# Calculated formation energy and band gap of crystals of space group P-43m that contain oxygen

For 9 crystals of space group P-43m that contain oxygen, the formation energy and band gap given below were calculated with PBEsol using VASP.

| crystal | formation energy (eV/atom) | band gap (eV) |
|---|---|---|
| NaAgO | -0.53 | 0.000 |
| MgIn4P4O | 0.07 | 0.000 |
| Be4Se3O | -1.06 | 1.438 |
| K5Na3O4 | -1.08 | 1.708 |
| Na7LiO4 | -1.28 | 2.149 |
| Be4S3O | -1.36 | 2.324 |
| TiSi3O8 | -2.11 | 2.716 |
| Hf3TiO8 | -3.52 | 3.399 |
| ZrHf3O8 | -3.61 | 4.231 |

Crystals with a higher formation energy generally have a smaller band gap.